# Formation energy, density and volume per atom for a set of crystals that contain hafnium

Table entries give the formation energy, density and volume per atom for 12 crystals that contain hafnium. These values come from PBE+D3(BJ) calculations carried out in VASP 6.6.1.

| crystal | formation energy (eV/atom) | density (g/cm³) | volume per atom (Å³) |
|---|---|---|---|
| HfTiBr6Cl2 (P2) | -1.59 | 4.339 | 29.73 |
| HfNbMoS6 (P3m1) | -1.13 | 5.512 | 18.74 |
| ZrHfSe2S2 (P3m1) | -1.51 | 5.925 | 22.97 |
| ZrHfTa2S8 (P2/m) | -1.39 | 6.193 | 19.85 |
| Zr2HfSe6 (R-3) | -1.34 | 6.339 | 24.30 |
| HfTiSe4 (P-6m2) | -1.06 | 6.625 | 22.65 |
| Hf3ReS8 (P-6m2) | -1.18 | 6.673 | 20.28 |
| ZrHf2VSe8 (P-3m1) | -1.14 | 6.840 | 22.88 |
| ZrHf3Te4S4 (Cm) | -1.24 | 6.848 | 25.57 |
| Zr2HfTaSe8 (C2/m) | -1.18 | 6.979 | 23.27 |
| HfTeS (P-6m2) | -1.04 | 7.636 | 24.51 |
| HfSe2 (Pa-3) | -1.05 | 8.005 | 23.26 |

Crystals with a higher density tend to have a higher formation energy as well. The tendency does not hold for ZrHf3Te4S4 and HfNbMoS6: ZrHf3Te4S4 has the higher density, 6.848 g/cm³ against 5.512 g/cm³, but a lower formation energy, -1.24 eV/atom against -1.13 eV/atom.

Zr2HfTaSe8 and HfTiSe4 form a second exception. Zr2HfTaSe8 has the higher density of the two, at 6.979 g/cm³ against 6.625 g/cm³. Its formation energy, however, is lower than that of HfTiSe4, at -1.18 eV/atom against -1.06 eV/atom. The formation energy ranges from -1.59 eV/atom for HfTiBr6Cl2 to -1.04 eV/atom for HfTeS. Such calculations do not establish that the crystals can be made. Some of them have been described only on paper.